Here we give calculated volume per atom and Poisson's ratio for 13 crystals of space group Immm. All values come from MACE-MPA-0+D3(BJ) runs in MACE.

```
crystal    volume per atom (Å³)  Poisson's ratio
YSc2N3                    12.39            0.184
YSc2In2N5                 12.44            0.232
Mg6SiGe2                  20.64            0.240
Si3SnO8                    9.05            0.254
Mg2SnTe3                  27.28            0.261
HfSi2SnO8                 10.05            0.266
Mg2SnSe3                  22.53            0.290
SrZn2O3                   12.53            0.295
Mg6SiSn2                  23.37            0.298
SiSn3O8                   11.19            0.307
LuTaO4                    12.79            0.312
SrCd2O3                   15.00            0.319
Ba3SrO8                   16.50            0.334
```

The highest Poisson's ratio in the table belongs to Ba3SrO8 (0.334), the lowest to YSc2N3 (0.184). Here the Poisson's ratio does not follow the volume per atom in any obvious way. The volume per atom of YSc2N3 is 12.39 Å³ and that of SrZn2O3 is 12.53 Å³, nearly equal, but the Poisson's ratios differ clearly, 0.184 versus 0.295. For the 3 crystals that contain strontium, the mean Poisson's ratio is 0.316, compared with 0.264 for all other entries.